Calculated density, elastic constant C11, Poisson's ratio and elastic constant C44 for crystals that contain niobium

We calculated the density, elastic constant C11, Poisson's ratio and elastic constant C44 of 7 crystals that contain niobium with PET-MAD-S 1.6, using UPET 0.3.1, and list them in the table.

| crystal | structure | density (g/cm³) | C11 (GPa) | Poisson's ratio | C44 (GPa) |
|---|---|---|---|---|---|
| TaNb2W | Heusler | 13.054 | 191.2 | 0.370 | 52 |
| NbAgRu2 | Heusler | 11.096 | 249.3 | 0.370 | 95 |
| TiTa2NbN4 | R3m | 11.060 | 349.0 | 0.312 | 160 |
| TaNb2C3 | P-3m1 | 9.893 | 403.5 | 0.269 | 184 |
| HfNb2Mo3N6 | P3m1 | 9.609 | 457.4 | 0.241 | 247 |
| Zr3Nb2C5 | I4/mmm | 7.037 | 446.9 | 0.210 | 140 |
| Ta2Nb3VN6 | P3m1 | 10.226 | 553.4 | 0.200 | 211 |

The density and the Poisson's ratio largely go together: a higher density usually comes with a higher Poisson's ratio. Ta2Nb3VN6 and HfNb2Mo3N6 provide a counterexample. The density of Ta2Nb3VN6 is higher (10.226 g/cm³ against 9.609 g/cm³), but the Poisson's ratio of Ta2Nb3VN6 is lower (0.200 against 0.241). A mean density of 11.058 g/cm³ belongs to the 4 crystals that contain tantalum, and one of 9.247 g/cm³ to all the others.